### Zinc-doped crystals that contain silicon: substitution energy, change in volume per atom, density of states near the Fermi level and distance to the site's neighbours

Calculations with PBEsol in VASP gave the substitution energy, change in volume per atom, density of states near the Fermi level and distance to the site's neighbours shown here. The table contains 15 zinc-doped crystals that contain silicon.

| crystal | crystal structure | defect | substitution energy (eV) | change in volume (%) | DOS within 0.4 eV of the Fermi level (states/eV per atom) | mean distance to neighbours (Å) |
|---|---|---|---|---|---|---|
| CoSi | CsCl type | Zn-doped, cell of 32 atoms | 2.77 | 1.62 | 0.7 | 2.483 |
| LaCoCuSi2 | I-4m2 | Zn-doped, cell of 25 atoms | -0.07 | 1.15 | 0.6 | 2.495 |
| NiCuSi | half-Heusler | Zn-doped, cell of 24 atoms | -0.34 | 0.57 | 0.5 | 2.331 |
| PdPtSi | C2/m | Zn-doped, cell of 24 atoms | 1.52 | 0.33 | 0.4 | 2.677 |
| AlMoSi | P3_212 | Zn-doped, cell of 27 atoms | 1.01 | -0.10 | 0.4 | 2.662 |
| Nb5Si3 | I4/mcm | Zn-doped, cell of 32 atoms | 1.67 | 0.32 | 0.4 | 2.786 |
| NiSi2 | fluorite | Zn-doped, cell of 24 atoms | 2.97 | 3.46 | 0.3 | 2.448 |
| CoNi3Si8 | Pmmm | Zn-doped, cell of 24 atoms | 3.27 | 3.67 | 0.3 | 2.451 |
| Co2NiRuSi8 | P4/mmm | Zn-doped, cell of 24 atoms | 2.32 | 3.06 | 0.3 | 2.480 |
| CoNiSi4 | Pmmn | Zn-doped, cell of 24 atoms | 3.65 | 3.83 | 0.3 | 2.446 |
| WSiGe | I4mm | Zn-doped, cell of 27 atoms | 0.34 | 0.42 | 0.3 | 2.680 |
| NiPtIr2Si4 | Pm | Zn-doped, cell of 32 atoms | 2.05 | -0.35 | 0.2 | 2.583 |
| NaAlSi | P4/nmm | Zn-doped, +0.75% biaxial strain in the (001) plane, cell of 24 atoms | 0.26 | 0.39 | 0.2 | 2.584 |
| Li2Si | R-3m | Zn-doped, cell of 24 atoms | 0.33 | -2.09 | 0.2 | 2.816 |
| SrAl2Si2 | P-3m1 | Zn-doped, cell of 30 atoms | 0.45 | -0.10 | 0.2 | 2.537 |

The largest value of the change in volume per atom is 3.83 %, for Zn-doped CoNiSi4. The smallest is -2.09 %, for Zn-doped Li2Si. The change in volume per atom mostly falls as the distance to the site's neighbours rises. Crystals with a larger distance to the site's neighbours usually show a smaller change in volume per atom. Zn-doped WSiGe and Zn-doped SrAl2Si2 go against this tendency. Zn-doped WSiGe has the larger distance to the site's neighbours of the two (2.680 Å against 2.537 Å). Yet its change in volume per atom is larger (0.42 % against -0.10 %). Zn-doped PdPtSi and Zn-doped NiPtIr2Si4 form one more exception. With 2.677 Å, Zn-doped PdPtSi has a larger distance to the site's neighbours than Zn-doped NiPtIr2Si4 with 2.583 Å. Even so, Zn-doped PdPtSi has a larger change in volume per atom, at 0.33 % against -0.35 %. For the 5 crystals that contain cobalt, the change in volume per atom averages 2.67 %. For all others it averages 0.29 %. Only neutral defects are considered. Their energies assume exchange of atoms with the pure elements.